## Films that contain nitrogen: ionisation energy and band gap

This entry records ionisation energy and band gap for 6 films that contain nitrogen. None of the values are measured: each comes from a WC calculation in GPAW.

| crystal | crystal structure | film | ionisation energy (eV) | band gap (eV) |
|---|---|---|---|---|
| SiN2(001) | Pa-3 | 8.9 Å | 5.86 | 3.3 |
| BN(10-10) | wurtzite | 4.4 Å | 5.79 | 4.5 |
| AlN(110) | zinc blende | 4.7 Å | 5.21 | 1.6 |
| GaN(001) | rock salt | 8.5 Å | 4.80 | 0.3 |
| Li3AgHN(001) | – | 10 Å, Ag at the surface | 4.79 | 1.1 |
| Li4HN(001) | – | 10 Å, Li at the surface | 2.36 | 1.0 |

Ionisation energy runs from 2.36 eV for Li4HN(001) up to 5.86 eV for SiN2(001). Band gap and ionisation energy broadly go together here: a larger band gap usually comes with a higher ionisation energy. It does not hold for BN(10-10) against SiN2(001): band gap 4.5 eV against 3.3 eV, but ionisation energy 5.79 eV against 5.86 eV, so the ionisation energy of BN(10-10) is lower.